Calculations with LDA, carried out in VASP, provided the change in volume per atom and distance to the site's neighbours of the 17 point defects in crystals that contain tin given in the table.

```
crystal     crystal structure                      defect  change in volume (%)  mean distance to neighbours (Å)
Si3Ge4Sn                   Cm                     16.7% B                  −5.3                             2.14
AuSn                NiAs type                    12.5% Pd                  −1.8                             2.75
TiSnO4                  I-4m2  Ga-doped, cell of 30 atoms                  −1.6                             2.04
SiGe2Sn                 P-4m2  Ga-doped, cell of 32 atoms                  −1.6                             2.42
Hf2SiSnO8               I-4m2  Ge-doped, cell of 48 atoms                  −1.6                             1.73
ZnSnSb2                 I-42d                    12.5% Al                  −1.4                             2.66
AgAu2Sn                 P-6m2  Al-doped, cell of 32 atoms                  −1.3                             2.62
Sn2TeSe                  R-3m  In-doped, cell of 28 atoms                  −0.5                             3.03
Au5Sn                     R32  In-doped, cell of 24 atoms                  −0.4                             2.90
Ge5Sn3                   P3m1                    8.33% In                  −0.3                             2.62
Si5Sn                    C2/m  Sb-doped, cell of 36 atoms                  −0.3                             2.57
Ge3Sn                   P-6m2                    12.5% In                  −0.2                             2.61
Sn2SeS3                  P3m1  Sb-doped, cell of 24 atoms                   0.9                             2.92
CuSn                NiAs type                    6.25% Au                   1.5                             2.71
Hf2SnC               P6_3/mmc   S-doped, cell of 32 atoms                   1.6                             2.41
Si5SnC6                  P3m1   P-doped, cell of 48 atoms                   2.4                             2.18
Ba2SrSn3O9              P-3m1  Cl-doped, cell of 30 atoms                   6.0                             2.51
```

When the crystals are compared by change in volume per atom, no consistent trend in the distance to the site's neighbours is observed. Of the crystals listed, Cl-doped Ba2SrSn3O9 has the largest change in volume per atom (6.0 %) and Si3Ge4Sn with 16.7% B the smallest change in volume per atom (−5.3 %).